Below are the mean nearest-neighbour distance and surface energy of 8 films that contain nitrogen. They were calculated with PET-OMAD-S. The program was UPET.

| crystal | crystal structure | film | mean nearest-neighbour distance (Å) | surface energy (J/m²) |
|---|---|---|---|---|
| TaNbN2(100) | Imm2 | 7.2 Å | 2.093 | 3.3 |
| YSc4N5(100) | C2/m | 18.8 Å | 2.159 | 3.0 |
| Zr5HfN6(010) | C2/m | 4.8 Å | 2.203 | 2.9 |
| Zr2HfCN2(010) | Imm2 | 4.6 Å | 2.157 | 1.6 |
| ZrHfTiN3(010) | Imm2 | 8.9 Å | 2.138 | 1.4 |
| Ti3Nb2N5(110) | I4/mmm | 8.6 Å | 2.084 | 1.1 |
| Al2PN(10-10) | R-3m | 5.5 Å | 1.967 | 0.8 |
| CsCSN(100) | Pnma | 4.1 Å | 1.752 | 0.1 |

The table shows a tendency. The surface energy mostly grows with the mean nearest-neighbour distance. Zr5HfN6(010) and TaNbN2(100) go against this tendency. The mean nearest-neighbour distance of Zr5HfN6(010) is larger, at 2.203 Å against 2.093 Å. Yet its surface energy is lower, at 2.9 J/m² against 3.3 J/m². TaNbN2(100) has the highest surface energy in the table, at 3.3 J/m². CsCSN(100) has the lowest, at 0.1 J/m².